For 7 crystals that contain sodium, the density, volume per atom and band gap were calculated with PBEsol using VASP, and the results are collected below. The mean atomic mass was obtained from the formula of each crystal, not calculated.

| crystal | structure | density (g/cm³) | volume per atom (Å³) | mean atomic mass (u) | band gap (eV) |
|---|---|---|---|---|---|
| NaC12 | P6/mmm | 2.230 | 9.57 | 13 | 0.00 |
| Na3HSe | Pm-3m | 2.718 | 18.20 | 30 | 2.82 |
| Na2GaTlF6 | Fm-3m | 4.171 | 17.28 | 43 | 3.39 |
| NaH | zinc blende | 1.171 | 17.02 | 12 | 3.42 |
| NaI | rock salt | 3.790 | 32.84 | 75 | 3.60 |
| NaCl | zinc blende | 1.649 | 29.43 | 29 | 4.84 |
| NaSrCl3 | Pna2_1 | 2.718 | 26.51 | 43 | 5.12 |

The volume per atom is largest for NaI, at 32.84 Å³, and smallest for NaC12, at 9.57 Å³. Crystals with a larger volume per atom tend to have a larger band gap as well. Compared with NaH, Na3HSe has a larger volume per atom (18.20 Å³ versus 17.02 Å³) and yet a smaller band gap (2.82 eV versus 3.42 eV). A further departure occurs for NaI and NaSrCl3: although NaI has a larger volume per atom (32.84 Å³ versus 26.51 Å³), its band gap (3.60 eV) is smaller than that of NaSrCl3 (5.12 eV).

Band gaps from PBEsol are typically underestimated relative to measurement.